For each of 6 point defects in crystals that contain sodium, the table records the maximum gap near the Fermi level and maximum atomic spin moment as calculated with LDA in SIESTA 5.4.2. The geometries were taken from an earlier relaxation with PBEsol.

```
crystal	crystal structure	defect	max. gap near the Fermi level (eV)	max. spin moment of an atom (μB)
NaNO3	R-3c	4.17% Cl	1.184	0.351
Na2GeO3	Cmc2_1	Ga-doped, cell of 36 atoms	2.826	0.364
Na2TaNbO6	R-3	Na-on-Nb antisite, cell of 40 atoms	1.924	0.400
Na3AlGeSe	Ima2	Na vacancy (6-fold site), cell of 23 atoms	0.407	0.277
NaBH4	P4_2/nmc	H vacancy, cell of 23 atoms	2.725	0.519
NaPF6	R-3	Na vacancy, cell of 31 atoms	7.196	0.090
```

The values give no sign of a systematic link between the maximum gap near the Fermi level and the maximum atomic spin moment. At one end of the range stands the Na vacancy in NaPF6, with a maximum gap near the Fermi level of 7.196 eV. At the other stands the Na vacancy in Na3AlGeSe, with 0.407 eV.